Here we present surface energy and mean nearest-neighbour distance for 12 films with (10-11) faces, all calculated with MEAM in LAMMPS 22 Jul 2025.

```
crystal,crystal structure,film,surface energy (J/m²),mean nearest-neighbour distance (Å)
Zr(10-11),hcp,19.7 Å,2.4,3.1316
Ti(10-11),hcp,19.8 Å,2.4,2.8702
Al(10-11),hcp,10.9 Å,0.7,2.8222
MgAl4(10-11),R-3m,5.0 Å,0.8,2.8044
Rh(10-11),hcp,10.4 Å,2.7,2.6814
CuPt(10-11),R-3m,6.9 Å,1.7,2.5652
NiPd(10-11),R-3m,4.6 Å,1.6,2.5106
Cu(10-11),hcp,5.9 Å,1.3,2.5015
Ni2Cu3(10-11),R-3m,8.7 Å,1.6,2.4769
Cu4Pt(10-11),R-3m,4.5 Å,1.4,2.4609
Ni4Pd(10-11),R-3m,4.4 Å,1.8,2.4603
AlCo(10-11),R-3m,7.0 Å,1.3,2.3759
```

No clear trend links the surface energy to the mean nearest-neighbour distance within this table. In this set, the mean nearest-neighbour distance spans 2.3759 Å (AlCo(10-11)) to 3.1316 Å (Zr(10-11)).